Calculated band gap and longitudinal speed of sound of crystals that contain silicon

Listed here are 9 crystals that contain silicon with their band gap and longitudinal speed of sound. All values were calculated with PBE in VASP.

```
crystal	structure	band gap (eV)	longitudinal speed of sound (km/s)
TiSiO4	F-43m	4.00	8.9
ScNbSi2O8	I-4m2	2.85	9.0
SiC3	P-4m2	1.34	13.7
Si3Sn	P-4m2	0.23	6.1
PdSi	CsCl type	0.00	4.9
Ni3Si2Ge	Pmmn	0.00	5.8
HfWSiGe	Pmmm	0.00	4.7
CeNi2SiGe	I4mm	0.00	5.2
VRuSi	half-Heusler	0.00	6.0
```

The longitudinal speed of sound ranges from 4.7 km/s for HfWSiGe to 13.7 km/s for SiC3. On the whole, the band gap follows the longitudinal speed of sound, with a higher longitudinal speed of sound usually accompanied by a larger band gap. For SiC3 and TiSiO4, the tendency is reversed. Although SiC3 has the higher longitudinal speed of sound (13.7 km/s against 8.9 km/s), its band gap of 1.34 eV is smaller than that of TiSiO4, 4.00 eV. A mean longitudinal speed of sound of 5.2 km/s holds for the 3 crystals that contain germanium, against 8.1 km/s for all others. Measured band gaps are usually larger than those obtained with PBE.